**Films that contain oxygen: electron affinity and minimum direct gap**

Here are 12 films that contain oxygen. The electron affinity and minimum direct gap in each row come from RPBE calculations run in SIESTA. Structure relaxation was done separately, with PBE.

\begin{tabular}{lrrrr}
\hline
crystal & crystal structure & film & electron affinity (eV) & minimum direct gap (eV) \\
\hline
Si2N2O(110) & Cmc2\_1 & 14.2 Å & 2.9 & 3.788 \\
NbVO5(010) & Cm & 3.7 Å & 4.4 & 2.284 \\
LiGeBO4(100) & I-4 & 6.8 Å & 3.5 & 3.497 \\
Ga2O3(100) & C2/m & 12.1 Å & 4.8 & 2.058 \\
YTaO4(100) & P2\_1 & 5.2 Å & 3.4 & 3.119 \\
YAlO3(11-20) & R-3c & 5.3 Å & 1.9 & 4.133 \\
ScTaO4(001) & P2/c & 10.3 Å & 3.1 & 3.307 \\
LaGaO3(11-20) & R-3c & 8.4 Å & 3.1 & 2.728 \\
Ag2CO3(001) & P2\_1/m & 15.0 Å & 5.0 & 0.990 \\
MgTi2O5(001) & Cmcm & 15.2 Å & 3.6 & 2.549 \\
SiGeN2O(010) & Cm & 7.5 Å & 4.7 & 1.562 \\
Ge2N2O(010) & Cmc2\_1 & 8.8 Å & 4.7 & 1.637 \\
\hline
\end{tabular}

Crystals with a larger minimum direct gap mostly have a smaller electron affinity. LaGaO3(11-20) and LiGeBO4(100) are one counterexample. The minimum direct gap of LiGeBO4(100) (3.497 eV) is larger than that of LaGaO3(11-20) (2.728 eV), but the electron affinity of LiGeBO4(100) (3.5 eV) is larger than that of LaGaO3(11-20) (3.1 eV). The electron affinity ranges from 1.9 eV for YAlO3(11-20) up to 5.0 eV for Ag2CO3(001).